**Calculated volume per atom and minimum direct gap of crystals that contain phosphorus**

For 7 crystals that contain phosphorus, the volume per atom and minimum direct gap were computed at the PBEsol level with VASP 6.6.1. The results are collected in the table.

| crystal | structure | volume per atom (Å³) | minimum direct gap (eV) |
|---|---|---|---|
| Na3P | Fm-3m | 20.7 | 0.6 |
| In5As2P3 | C2 | 26.5 | 0.2 |
| Al5InAs4P2 | Pmm2 | 22.9 | 1.3 |
| B4P3N | Pmm2 | 10.1 | 0.5 |
| VPO5 | P4/n | 11.5 | 2.0 |
| CaTi4P6O24 | R-3 | 13.0 | 2.9 |
| Al3B3SbP2N3 | P31m | 12.3 | 0.5 |

Within this set of crystals, the minimum direct gap shows no evident dependence on the volume per atom. The largest minimum direct gap in the table is found for CaTi4P6O24 (2.9 eV), the smallest for In5As2P3 (0.2 eV).